### Calculated transverse speed of sound and mean nearest-neighbour distance of crystals of four elements

Listed below are 15 crystals of four elements with their transverse speed of sound and mean nearest-neighbour distance. These are calculated values, obtained with PBEsol in the unnamed code.

| crystal | transverse speed of sound (km/s) | mean nearest-neighbour distance (Å) |
|---|---|---|
| In4I2BrCl (Cm) | 1.30 | 3.062 |
| Y3Sc2InN6 (C2/m) | 4.48 | 2.285 |
| ScGa2InO6 (Imm2) | 3.66 | 1.977 |
| LaSc2S4I (P4/mmm) | 2.07 | 2.583 |
| CdHg2SeS2 (Cmc2_1) | 1.48 | 2.548 |
| Al2BSb2As (Cm) | 3.03 | 2.287 |
| ZrTi2NbN4 (R3m) | 5.02 | 2.151 |
| GaInCu2O4 (C2/m) | 2.74 | 1.890 |
| Li2Ga2Se3S (C2) | 2.14 | 2.365 |
| ZrTiPb2O6 (P4mm) | 2.38 | 2.062 |
| Ta4CrRu3N4 (I4mm) | 3.47 | 2.093 |
| LiAgB2S4 (I-4) | 3.20 | 2.065 |
| TiSiN2O (Cc) | 3.96 | 1.710 |
| MgBePb2As4 (I-4) | 1.96 | 2.414 |
| ZnCd4Te4Se (I-4m2) | 1.65 | 2.712 |

The mean nearest-neighbour distance and the transverse speed of sound tend to move in opposite directions: crystals with a larger mean nearest-neighbour distance mostly show a lower transverse speed of sound. This does not hold for Y3Sc2InN6 and GaInCu2O4. The mean nearest-neighbour distance of Y3Sc2InN6 is larger, at 2.285 Å against 1.890 Å, but its transverse speed of sound is higher, at 4.48 km/s against 2.74 km/s. At 5.02 km/s, the transverse speed of sound of ZrTi2NbN4 is the highest in the table. That of In4I2BrCl, at 1.30 km/s, is the lowest.